What follows is a table of 7 point defects in crystals that contain sulfur. The density of states near the Fermi level and defect formation energy in it were calculated at the rev-vdW-DF2 level with CP2K.

| crystal | crystal structure | defect | DOS within 0.4 eV of the Fermi level (states/eV per atom) | defect formation energy (eV) |
|---|---|---|---|---|
| TaMoSe2S2 | P-6m2 | Ta interstitial, cell of 25 atoms | 0.29 | 0.5 |
| ReMoSn2S8 | Pmm2 | Sn-on-S antisite (next to 1 Mo and 2 Sn), cell of 24 atoms | 0.34 | 0.0 |
| Pt2TeSeS2 | P3m1 | S-on-Pt antisite (next to 3 S and 3 Se), cell of 24 atoms | 0.26 | 1.8 |
| TiPtSe2S2 | P-3m1 | Pt-on-Ti antisite, cell of 24 atoms | 0.33 | 3.5 |
| NbWS4 | Pmma | W vacancy, cell of 23 atoms | 0.38 | 4.9 |
| ZrSeS | P6_3mc | Se interstitial, cell of 25 atoms | 0.34 | 0.7 |
| Ta2PdS6 | C2/m | S vacancy (site 1 of 3), cell of 26 atoms | 0.25 | 2.2 |

Defect formation energy and density of states near the Fermi level don't seem to be connected in any obvious way here. Of all the entries, the Sn-on-S antisite in ReMoSn2S8 has the lowest defect formation energy (0.0 eV), while the W vacancy in NbWS4 has the highest (4.9 eV). These are neutral defects, with energies given for exchange of atoms with the pure elements.